A comparison of films with (110) faces that contain palladium by density of states near the Fermi level and work function

The table below lists the density of states near the Fermi level and work function of 11 films with (110) faces that contain palladium, all of which I calculated with PBE in Quantum ESPRESSO 7.5.

```json
[
  {"crystal": "AuPd(110)", "crystal structure": "P4/nmm", "film": "8.1 Å", "DOS within 0.2 eV of the Fermi level (states/eV per atom)": 1.03, "work function (eV)": 5.22},
  {"crystal": "PdPt(110)", "crystal structure": "I4_1/amd", "film": "9.8 Å", "DOS within 0.2 eV of the Fermi level (states/eV per atom)": 2.10, "work function (eV)": 5.05},
  {"crystal": "Pd(110)", "crystal structure": "fcc", "film": "12.5 Å", "DOS within 0.2 eV of the Fermi level (states/eV per atom)": 2.32, "work function (eV)": 4.84},
  {"crystal": "AlPd(110)", "crystal structure": "CsCl type", "film": "10.9 Å", "DOS within 0.2 eV of the Fermi level (states/eV per atom)": 0.36, "work function (eV)": 4.80},
  {"crystal": "Ni5Pd2(110)", "crystal structure": "–", "film": "9 Å, Pd at the surface", "DOS within 0.2 eV of the Fermi level (states/eV per atom)": 1.63, "work function (eV)": 4.77},
  {"crystal": "CuPd2(110)", "crystal structure": "–", "film": "8 Å, Cu at the surface", "DOS within 0.2 eV of the Fermi level (states/eV per atom)": 1.41, "work function (eV)": 4.76},
  {"crystal": "CoPdSiGe(110)", "crystal structure": "P4mm", "film": "9.3 Å", "DOS within 0.2 eV of the Fermi level (states/eV per atom)": 0.65, "work function (eV)": 4.72},
  {"crystal": "HfPd2(110)", "crystal structure": "–", "film": "10 Å, Pd at the surface", "DOS within 0.2 eV of the Fermi level (states/eV per atom)": 0.55, "work function (eV)": 4.30},
  {"crystal": "LiAgPdGe(110)", "crystal structure": "–", "film": "9 Å, Pd at the surface", "DOS within 0.2 eV of the Fermi level (states/eV per atom)": 0.33, "work function (eV)": 4.22},
  {"crystal": "HfZnPd(110)", "crystal structure": "–", "film": "10 Å, Zn at the surface", "DOS within 0.2 eV of the Fermi level (states/eV per atom)": 0.35, "work function (eV)": 4.15},
  {"crystal": "MgHfPd(110)", "crystal structure": "–", "film": "10 Å, Mg at the surface", "DOS within 0.2 eV of the Fermi level (states/eV per atom)": 0.62, "work function (eV)": 3.88}
]
```

At the top of the range for density of states near the Fermi level is Pd(110) with 2.32 states/eV per atom, and at the bottom is LiAgPdGe(110) with 0.33 states/eV per atom. As far as I can see, the density of states near the Fermi level tends to be higher where the work function is larger, with some exceptions. An example that breaks the pattern is AlPd(110) compared with CoPdSiGe(110). Its work function (4.80 eV) is larger than that of CoPdSiGe(110) (4.72 eV), and still its density of states near the Fermi level (0.36 states/eV per atom) is lower than the 0.65 states/eV per atom of CoPdSiGe(110). The comparison of AuPd(110) with Pd(110) breaks the tendency too: AuPd(110) has a larger work function, 5.22 eV rather than 4.84 eV, but a density of states near the Fermi level that is lower, 1.03 states/eV per atom rather than 2.32 states/eV per atom. Averaged over the 3 crystals that contain hafnium, the density of states near the Fermi level is 0.51 states/eV per atom. For the remaining crystals the average is 1.23 states/eV per atom.